Computed values: maximum gap near the Fermi level and maximum atomic spin moment of point defects in crystals that contain oxygen

The table below lists the maximum gap near the Fermi level and maximum atomic spin moment of 9 point defects in crystals that contain oxygen, all calculated with HSEsol in the unnamed plane-wave code. For the geometry, the structures were taken as relaxed earlier with PBE.

```json
[
  {"crystal": "NaLiTaNbO6", "crystal structure": "R3", "defect": "Ni-doped, cell of 40 atoms", "max. gap near the Fermi level (eV)": 4.211, "max. spin moment of an atom (μB)": 1.6},
  {"crystal": "SrFe2P4O14", "crystal structure": "P-1", "defect": "Mn-doped, cell of 42 atoms", "max. gap near the Fermi level (eV)": 3.423, "max. spin moment of an atom (μB)": 4.1},
  {"crystal": "Sr2ZrHfO6", "crystal structure": "I4/m", "defect": "N-doped, cell of 30 atoms", "max. gap near the Fermi level (eV)": 3.408, "max. spin moment of an atom (μB)": 0.7},
  {"crystal": "BaTiO3", "crystal structure": "P4mm", "defect": "O vacancy (2-fold site), cell of 39 atoms", "max. gap near the Fermi level (eV)": 2.649, "max. spin moment of an atom (μB)": 0.2},
  {"crystal": "Y2O3", "crystal structure": "C2/m", "defect": "P-doped, cell of 30 atoms", "max. gap near the Fermi level (eV)": 2.532, "max. spin moment of an atom (μB)": 0.5},
  {"crystal": "ScInO3", "crystal structure": "R32", "defect": "In vacancy, cell of 39 atoms", "max. gap near the Fermi level (eV)": 2.447, "max. spin moment of an atom (μB)": 0.7},
  {"crystal": "HfTiO4", "crystal structure": "C2/m", "defect": "Hf vacancy, cell of 35 atoms", "max. gap near the Fermi level (eV)": 2.207, "max. spin moment of an atom (μB)": 0.5},
  {"crystal": "SrMn2O4", "crystal structure": "I4_1/a", "defect": "O vacancy (site 2 of 2), cell of 27 atoms", "max. gap near the Fermi level (eV)": 2.025, "max. spin moment of an atom (μB)": 3.6},
  {"crystal": "HfZnFe2O6", "crystal structure": "R3", "defect": "Zn vacancy, cell of 39 atoms", "max. gap near the Fermi level (eV)": 1.731, "max. spin moment of an atom (μB)": 4.0}
]
```

- Looking down the column, Ni-doped NaLiTaNbO6 has the largest maximum gap near the Fermi level in the table (4.211 eV), while the Zn vacancy in HfZnFe2O6 has the smallest (1.731 eV).
- Next, look at maximum gap near the Fermi level against maximum atomic spin moment. Here the values do not follow any clear pattern.
- Compare Mn-doped SrFe2P4O14 and N-doped Sr2ZrHfO6: their maximum gap near the Fermi level is nearly the same (3.423 eV and 3.408 eV), but their maximum atomic spin moment differs clearly (4.1 μB and 0.7 μB).